Table of lattice parameter a and density of states near the Fermi level for crystals with the Heusler structure

The table lists lattice parameter a and density of states near the Fermi level for 8 crystals with the Heusler structure. All values were calculated with LDA in VASP.

| crystal | a (Å) | DOS within 0.2 eV of the Fermi level (states/eV per atom) |
|---|---|---|
| NbAlRu2 | 6.091 | 0.089 |
| Mg2CdAg | 6.622 | 0.268 |
| Li2CdPd | 6.057 | 0.311 |
| Li2AgBi | 6.501 | 0.301 |
| Mg2CdAu | 6.587 | 0.276 |
| Mg2CdCu | 6.469 | 0.277 |
| LiGa2Au | 6.225 | 0.256 |
| Al2RhRu | 5.904 | 0.290 |

Lattice parameter a ranges from 5.904 Å for Al2RhRu to 6.622 Å for Mg2CdAg. Density of states near the Fermi level says little about lattice parameter a in this set. No clear pattern shows. The mean lattice parameter a is 6.559 Å over the 3 crystals that contain magnesium. Over the others it is 6.156 Å.